# Calculated elastic constant C12, density, longitudinal speed of sound and Debye temperature of crystals that contain potassium

Listed below are 9 crystals that contain potassium. For each, the elastic constant C12, density, longitudinal speed of sound and Debye temperature were calculated with MACE-MPA-0, using MACE 0.3.16.

```
crystal                    C12 (GPa)  density (g/cm³)  longitudinal speed of sound (km/s)  elastic Debye temperature (K)
K2HfRuO6 (Fm-3m)               70.99             5.75                               6.743                            534
KPbCl3 (cubic perovskite)       8.65             3.16                               3.163                            162
KHf2BiO6 (P4/mmm)              88.77             8.27                               5.532                            387
KLaHf2O6 (Fm-3m)               83.05             7.47                               6.219                            482
K2NbVO6 (Fm-3m)                84.03             4.27                               8.502                            709
KMnF3 (cubic perovskite)       34.84             3.21                               5.543                            406
KTe2O6 (Fd-3m)                 66.13             4.48                               6.016                            433
KBaNbSnO6 (F-43m)              73.64             5.75                               6.685                            539
KLi2PS4 (I-42m)                23.87             2.01                               4.967                            328
```

KHf2BiO6 has the highest density, with 8.27 g/cm³. KLi2PS4 has the lowest, with 2.01 g/cm³. The elastic constant C12 and the density tend to rise together. Where the elastic constant C12 is higher, the density is mostly higher too. Against the trend, the density of K2NbVO6 is lower than that of K2HfRuO6, at 4.27 g/cm³ against 5.75 g/cm³. This holds although the elastic constant C12 of K2NbVO6 is higher, at 84.03 GPa against 70.99 GPa. A mean density of 7.16 g/cm³ holds for the 3 crystals that contain hafnium. The remaining crystals give a mean of 3.81 g/cm³.